A table of point defects in crystals that contain lithium with their maximum gap near the Fermi level, maximum shift of a host atom and outward shift of the neighbours

The table below lists the maximum gap near the Fermi level, maximum shift of a host atom and outward shift of the neighbours of 11 point defects in crystals that contain lithium, as calculated with r2SCAN in VASP 6.6.1.

```
crystal	crystal structure	defect	max. gap near the Fermi level (eV)	max. shift of a host atom (Å)	mean outward shift of neighbours (Å)
Li2ZrTeO6	R3	Zr vacancy, cell of 39 atoms	2.217	2.4	0.050
LiHS	Pmc2_1	S vacancy (site 2 of 2), cell of 23 atoms	4.165	1.5	-1.472
LiIO3	P6_3	Li vacancy, cell of 29 atoms	3.886	0.4	0.150
Li3AsO4	Pmn2_1	O vacancy (site 1 of 3), cell of 31 atoms	4.064	0.3	-0.214
Li2SiO3	Cmc2_1	O vacancy (4-fold site), cell of 35 atoms	4.652	0.3	-0.193
LiC	Immm	Li vacancy, cell of 31 atoms	3.689	0.2	0.061
Li3TaO4	I-43m	Li vacancy, cell of 31 atoms	4.653	0.1	0.073
Li2MnN2	P-3m1	N vacancy, cell of 44 atoms	0.855	0.1	0.046
LiBr	wurtzite	Li vacancy, cell of 35 atoms	5.611	0.0	0.024
Li6BrClO2	P4/mmm	Br vacancy, cell of 39 atoms	2.426	0.0	-0.037
Li3ClO	Pm-3m	Cl vacancy, cell of 39 atoms	2.510	0.0	-0.014
```

For these crystals, knowing the outward shift of the neighbours tells us little about the maximum gap near the Fermi level. The maximum gap near the Fermi level ranges from 0.855 eV for the N vacancy in Li2MnN2 to 5.611 eV for the Li vacancy in LiBr.